## Distance to the site's neighbours, change in volume per atom and substitution energy for a set of point defects in crystals that contain carbon

The table lists the distance to the site's neighbours, change in volume per atom and substitution energy of 18 point defects in crystals that contain carbon, calculated with PBEsol in VASP.

| crystal | crystal structure | defect | mean distance to neighbours (Å) | change in volume (%) | substitution energy (eV) |
|---|---|---|---|---|---|
| Hf2Nb2CN3 | Pm | Pb-doped, cell of 32 atoms | 2.400 | 3.355 | 6.706 |
| MgAl2C2 | P-3m1 | Sn-doped, cell of 30 atoms | 2.209 | 3.198 | 3.965 |
| ZrHfCN | R3m | Mo-doped, cell of 28 atoms | 2.271 | -1.056 | 2.558 |
| HfSiC2 | P3m1 | In-doped, cell of 36 atoms | 2.237 | 2.360 | 2.546 |
| Zr2CS | P6_3/mmc | Si-doped, cell of 32 atoms | 2.491 | 2.965 | 2.183 |
| TaW3C4 | Pmm2 | Se-doped, cell of 32 atoms | 2.375 | 3.323 | 2.011 |
| Zr2CN | R-3m | S-doped, cell of 28 atoms | 2.474 | 3.116 | 1.637 |
| Na4Au2SeC | Amm2 | P-doped, cell of 32 atoms | 2.739 | 2.636 | 1.373 |
| SiC | rock salt | B-doped, cell of 54 atoms | 2.046 | 0.864 | 1.106 |
| ZrSiC2 | R3m | Al-doped, cell of 28 atoms | 2.107 | 1.046 | 0.823 |
| V2AlC | P6_3/mmc | Sn-doped, cell of 32 atoms | 2.827 | 1.302 | 0.488 |
| NbSi3C4 | P3m1 | Y-doped, cell of 32 atoms | 2.239 | 2.045 | 0.362 |
| NbW2CN2 | P-6m2 | O-doped, cell of 24 atoms | 2.234 | 0.382 | 0.064 |
| Nb2Cr2CN | P4mm | Zr-doped, cell of 24 atoms | 2.209 | 1.227 | -0.160 |
| Na2MgC2O6 | R-3 | B-doped, cell of 44 atoms | 1.364 | 0.863 | -0.588 |
| TaNbC2 | R-3m | Zr-doped, cell of 32 atoms | 2.270 | 0.843 | -0.685 |
| Ta4NbC5 | C2/m | Ti-doped, cell of 30 atoms | 2.199 | -0.584 | -0.856 |
| MgSc6CdC2 | Fm-3m | Sn-doped, cell of 40 atoms | 3.177 | -0.795 | -3.105 |

In most cases, the crystals with the larger change in volume per atom also have the higher substitution energy. Y-doped NbSi3C4 and Mo-doped ZrHfCN run against this tendency. Y-doped NbSi3C4 has the larger change in volume per atom of the two (2.045 % against -1.056 %), yet its substitution energy is lower (0.362 eV against 2.558 eV). The change in volume per atom is almost equal for Pb-doped Hf2Nb2CN3 (3.355 %) and Se-doped TaW3C4 (3.323 %), whereas the substitution energy is 6.706 eV and 2.011 eV, respectively. The defects considered are neutral. Defect energies are given for atoms exchanged with the pure elements.